We calculated the mean nearest-neighbour distance and surface energy of 16 films that contain titanium with MACE-MPA-0 in MACE. The table gives the values.

```
crystal            crystal structure    film  mean nearest-neighbour distance (Å)  surface energy (J/m²)
TiAu2(100)                    I4/mmm   6.8 Å                                 2.76                  1.546
Ti2AlRu(110)                  P4/mmm   6.6 Å                                 2.64                  1.766
TiNbSi2Ge2(100)                   C2   6.4 Å                                 2.60                  1.696
TiTaSi3Ge(100)                    C2   6.3 Å                                 2.58                  1.759
Ti2Al3Co(110)                   P4mm   8.2 Å                                 2.57                  1.500
TiNi2Pt2Mo(010)                   Cm   6.8 Å                                 2.55                  2.179
Ti2CoCuSb2(11-20)                R3m   6.3 Å                                 2.51                  1.280
TiSi2(001)                      Cmcm   7.2 Å                                 2.46                  1.894
Ti2AlN(11-20)               P6_3/mmc   5.9 Å                                 2.18                  2.169
HfTiC(100)                      Cmmm  14.1 Å                                 2.15                  2.002
Zr3TiN2(010)                    Amm2   3.8 Å                                 2.14                  1.957
TiC(001)                   rock salt   6.5 Å                                 2.12                  2.248
TiNbB2(010)                     Amm2   9.8 Å                                 2.08                  3.134
ZrTi3VN5(110)                   I4mm   6.5 Å                                 2.06                  1.213
ZrTiN(100)                    Pmn2_1   4.7 Å                                 2.02                  2.120
HfTiO4(010)                       Pc   4.9 Å                                 1.92                  0.653
```

In this set, the mean nearest-neighbour distance was largest for TiAu2(100), with 2.76 Å, and smallest for HfTiO4(010), with 1.92 Å. Within this set, knowing the mean nearest-neighbour distance of a crystal said little about its surface energy. A nearly equal mean nearest-neighbour distance did not mean a similar surface energy: TiNbB2(010) (2.08 Å) and ZrTi3VN5(110) (2.06 Å) gave a surface energy of 3.134 J/m² and 1.213 J/m², respectively.